Point defects in crystals that contain tantalum: calculated substitution energy and density of states near the Fermi level

Calculated values of the substitution energy and density of states near the Fermi level are reported here for 11 point defects in crystals that contain tantalum. All calculations were carried out in the unnamed code at the rVV10 level.

| crystal | crystal structure | defect | substitution energy (eV) | DOS within 0.4 eV of the Fermi level (states/eV per atom) |
|---|---|---|---|---|
| TaWMo2S8 | Pmm2 | I-doped, cell of 24 atoms | 1.40 | 0.28 |
| TaPt3Se4S4 | P3m1 | Te-doped, cell of 36 atoms | 1.15 | 0.27 |
| TaSn2Se4S2 | P3m1 | N-doped, cell of 36 atoms | 0.68 | 0.31 |
| TaW3Te4Se4 | P3m1 | Br-doped, cell of 36 atoms | 0.41 | 0.41 |
| TaMo4Se10 | P1 | W-doped, cell of 30 atoms | 0.40 | 0.37 |
| TaWO4 | P-6m2 | Nb-doped, cell of 24 atoms | 0.07 | 0.34 |
| Ta2Sn3Se10 | C2/m | In-doped, cell of 30 atoms | 0.04 | 0.34 |
| Hf3TaTeSe7 | P3m1 | Nb-doped, cell of 48 atoms | -0.21 | 0.29 |
| TaSe2 | P-6m2 | S-doped, cell of 36 atoms | -0.62 | 0.69 |
| Hf4TaTe4S6 | P-3m1 | Cl-doped, cell of 60 atoms | -1.46 | 0.39 |
| TaS2 | R-3m | Sc-doped, cell of 24 atoms | -1.88 | 0.42 |

The lowest density of states near the Fermi level was calculated for Te-doped TaPt3Se4S4 and the highest for S-doped TaSe2, with values of 0.27 states/eV per atom and 0.69 states/eV per atom respectively. Where the substitution energy is higher, the density of states near the Fermi level is mostly lower. This tendency is not followed by Br-doped TaW3Te4Se4 and Nb-doped Hf3TaTeSe7. Although Br-doped TaW3Te4Se4 has the higher substitution energy (0.41 eV, compared with -0.21 eV for Nb-doped Hf3TaTeSe7), its density of states near the Fermi level of 0.41 states/eV per atom is higher than the 0.29 states/eV per atom of Nb-doped Hf3TaTeSe7. Neutral defects are considered throughout, with energies referred to the pure elements as the source and sink of the exchanged atoms.